**Computed maximum gap near the Fermi level and substitution energy for point defects in crystals that contain sulfur**

We tabulate the maximum gap near the Fermi level and substitution energy for 13 point defects in crystals that contain sulfur. Every entry was calculated. The method is r2SCAN+D3(BJ), and the program is GPAW.

| crystal | crystal structure | defect | max. gap near the Fermi level (eV) | substitution energy (eV) |
|---|---|---|---|---|
| BiSBr | Pnma | Hf-doped, cell of 24 atoms | 1.98 | -1.84 |
| BiSI | Pnma | Hf-doped, cell of 24 atoms | 2.02 | -1.50 |
| Sb2S3 | C2/m | Pb-doped, cell of 30 atoms | 1.12 | 0.02 |
| SnS2 | CdI2 type | Br-doped, cell of 27 atoms | 1.75 | 0.24 |
| Sn4Se5S3 | Cm | In-doped, cell of 24 atoms | 1.00 | 0.40 |
| HfSnS4 | P3m1 | Sc-doped, cell of 24 atoms | 1.26 | 0.79 |
| ZrSnS4 | P-3m1 | Ti-doped, cell of 24 atoms | 0.92 | 1.14 |
| WSeS | P-3m1 | P-doped, cell of 24 atoms | 0.80 | 1.23 |
| WMoTeS3 | P3m1 | Cl-doped, cell of 24 atoms | 0.23 | 1.59 |
| GeS2 | P4_2/nmc | Se-doped, cell of 24 atoms | 1.25 | 2.74 |
| HfTiS4 | P3m1 | In-doped, cell of 24 atoms | 0.73 | 3.68 |
| WS2 | P6_3/mmc | C-doped, cell of 24 atoms | 0.21 | 3.87 |
| MoSeS | P-6m2 | Bi-doped, cell of 24 atoms | 0.29 | 5.50 |

The substitution energy ranges from -1.84 eV to 5.50 eV. The low end is Hf-doped BiSBr. The high end is Bi-doped MoSeS. Crystals with a larger maximum gap near the Fermi level mostly have a lower substitution energy. This is a tendency, not a strict rule. Compare Se-doped GeS2 with Ti-doped ZrSnS4. The maximum gap near the Fermi level is larger for Se-doped GeS2, at 1.25 eV against 0.92 eV. The substitution energy of Se-doped GeS2, 2.74 eV, is nevertheless higher than that of Ti-doped ZrSnS4, 1.14 eV. The defects are neutral. Their energies are for atoms exchanged with the pure elements.